Crystals that contain indium, minimum direct gap, density and volume per atom from calculation

For 18 crystals that contain indium, the minimum direct gap, density and volume per atom given below were calculated with PBEsol using GPAW 26.7.0.

| crystal | structure | minimum direct gap (eV) | density (g/cm³) | volume per atom (Å³) |
|---|---|---|---|---|
| Al2GaInO6 | P-6m2 | 1.98 | 5.0 | 11.027 |
| ScAl4InN6 | Cm | 2.91 | 4.1 | 11.747 |
| NaInSi2O6 | C2/c | 3.78 | 4.1 | 11.771 |
| AlIn2Cu3O6 | C2/m | 1.30 | 6.1 | 12.379 |
| ScInN2 | P-4m2 | 1.93 | 5.3 | 14.760 |
| InF3 | P321 | 3.99 | 4.0 | 17.672 |
| Cs2InTlF6 | Fm-3m | 4.38 | 5.6 | 20.801 |
| Al3InP4 | I-42m | 1.60 | 3.1 | 21.573 |
| Sc2GaInS6 | P-6m2 | 0.16 | 3.6 | 21.630 |
| InAuS3 | Cc | 1.49 | 5.9 | 23.119 |
| AlInAs2 | I-42d | 0.75 | 4.8 | 25.290 |
| InAgAsCl | R3m | 0.19 | 5.1 | 27.247 |
| Al5InSb4As2 | Cm | 0.54 | 4.4 | 27.681 |
| GaInCu2Te4 | I-4 | 0.23 | 6.1 | 28.108 |
| AlIn2Sb2P | I-4m2 | 0.25 | 5.0 | 29.342 |
| InTl2Br3 | Cmmm | 1.06 | 7.1 | 29.559 |
| Al3InSb4 | I-42m | 1.04 | 4.7 | 30.262 |
| ZnIn2Te4 | I-4 | 0.87 | 5.9 | 32.479 |

A larger volume per atom tends to go with a smaller minimum direct gap. Although the volume per atom of InTl2Br3 is larger than that of Sc2GaInS6 (29.559 Å³ against 21.630 Å³), its minimum direct gap is larger (1.06 eV against 0.16 eV). The minimum direct gap ranges from 0.16 eV for Sc2GaInS6 to 4.38 eV for Cs2InTlF6.